Calculated minimum direct gap and density of crystals that contain fluorine

Below are the minimum direct gap and density of 13 crystals that contain fluorine. All values were calculated at the HSE06 level with the unnamed code.

| crystal | structure | minimum direct gap (eV) | density (g/cm³) |
|---|---|---|---|
| CaSnF6 | Fm-3m | 8.098 | 3.00 |
| InPF6 | R-3 | 6.101 | 3.37 |
| AgBF4 | Cmcm | 5.449 | 3.75 |
| BaNiF6 | R-3m | 4.210 | 4.68 |
| SrCuSeF | P4/nmm | 2.417 | 5.62 |
| SrGeF6 | Fm-3m | 8.678 | 3.04 |
| SrNiF6 | R-3m | 4.104 | 4.36 |
| CaF2 | fluorite | 9.616 | 3.17 |
| La2SeNF | C2/m | 3.268 | 5.84 |
| Ca2SF2 | P-3m1 | 4.792 | 2.86 |
| LiBF4 | Cmcm | 10.857 | 2.32 |
| CaZrF6 | Fm-3m | 9.319 | 2.61 |
| CaTiF6 | Fm-3m | 7.133 | 2.38 |

There is a general tendency for the density to be lower in crystals whose minimum direct gap is larger, with some departures. Compare CaF2 with CaTiF6. The minimum direct gap is 9.616 eV for CaF2 and 7.133 eV for CaTiF6, so it is larger for CaF2, yet the density of CaF2, 3.17 g/cm³, is higher than the 2.38 g/cm³ of CaTiF6. InPF6 and Ca2SF2 form a further exception: InPF6 has the larger minimum direct gap (6.101 eV against 4.792 eV), yet its density of 3.37 g/cm³ is higher than the 2.86 g/cm³ of Ca2SF2. SrCuSeF shows the smallest minimum direct gap (2.417 eV), and LiBF4 the largest (10.857 eV).